Band gaps for a set of crystals that contain germanium

For 14 crystals that contain germanium we calculated the band gaps with PBEsol+D3(BJ), running GPAW 26.7.0, and the results are summarised below. Before the calculations, the structures were relaxed using PBEsol. The mean atomic mass column is derived from the formula and is not a result of the runs.

| crystal | structure | band gap (eV) | mean atomic mass (u) |
|---|---|---|---|
| LiGeBO4 | I-4 | 4.7 | 22.1 |
| Ge2N2O | Imm2 | 2.7 | 37.9 |
| Li2ZnGe | F-43m | 0.0 | 38.0 |
| ZnGeN2 | Pna2_1 | 1.9 | 41.5 |
| GeSnO4 | Cmmm | 0.7 | 42.6 |
| Ge2SnN4 | Pm | 1.1 | 45.7 |
| GeTe2O6 | P2_1/c | 3.5 | 47.1 |
| BaGeO3 | cubic perovskite | 0.0 | 51.6 |
| Ge6Se7S5 | P1 | 1.7 | 63.8 |
| Cs2GeSnCl6 | P4/mmm | 0.2 | 67.0 |
| Cd2GeSnP4 | P1 | 0.0 | 67.5 |
| Ge3Sn | P3m1 | 0.0 | 84.1 |
| ZnAg2Ge | F-43m | 0.0 | 88.4 |
| HgGeSb2 | R3m | 0.0 | 129.2 |

Crystals with a larger band gap tend to have a lower mean atomic mass. Compare Ge6Se7S5 and Li2ZnGe: 1.7 eV against 0.0 eV for the band gap, but 63.8 u against 38.0 u for the mean atomic mass, so the mean atomic mass of Ge6Se7S5 is higher despite its larger band gap. Of the crystals listed, 5 contain oxygen. Their mean band gap is 2.3 eV, compared with 0.5 eV for the rest.